Calculated values of maximum atomic spin moment, density of states near the Fermi level and mean nearest-neighbour distance for 12 films that contain vanadium follow. Method: PBEsol. Program: VASP 6.6.1.

```
crystal,crystal structure,film,max. spin moment of an atom (μB),DOS within 0.2 eV of the Fermi level (states/eV per atom),mean nearest-neighbour distance (Å)
VSb2(101),I4/mcm,6.3 Å,1.24,0.76,2.663
HfVO4(100),Cmmm,9.8 Å,1.18,0.29,1.902
Zr2VN3(010),Immm,6.7 Å,0.49,0.50,2.124
V2Cr3B10(11-20),–,"7 Å, V at the surface",0.46,0.67,1.867
TiVO4(010),Cmmm,13.0 Å,1.07,0.37,1.865
V2Ni3Pt3Si3Ge(110),–,"7 Å, V at the surface",0.96,0.83,2.358
NbVO4(100),P-42_1m,7.0 Å,1.30,0.49,1.885
TiVFe2(110),P4/mmm,6.1 Å,0.00,0.93,2.400
VNiP(110),half-Heusler,9.5 Å,1.65,1.19,2.275
BaSrVO4(001),–,"13 Å, Ba at the surface",0.71,0.32,2.112
VO2(001),rutile,5.6 Å,1.10,0.49,1.775
VPt3(111),Cu3Au type,4.5 Å,0.14,0.99,2.524
```

A larger mean nearest-neighbour distance mostly goes with a higher density of states near the Fermi level in this table. Compare VSb2(101) and VNiP(110): mean nearest-neighbour distance 2.663 Å against 2.275 Å, density of states near the Fermi level 0.76 states/eV per atom against 1.19 states/eV per atom. Despite the larger mean nearest-neighbour distance, VSb2(101) has the lower density of states near the Fermi level. Similar mean nearest-neighbour distance, different density of states near the Fermi level: HfVO4(100) with 1.902 Å and 0.29 states/eV per atom, V2Cr3B10(11-20) with 1.867 Å and 0.67 states/eV per atom.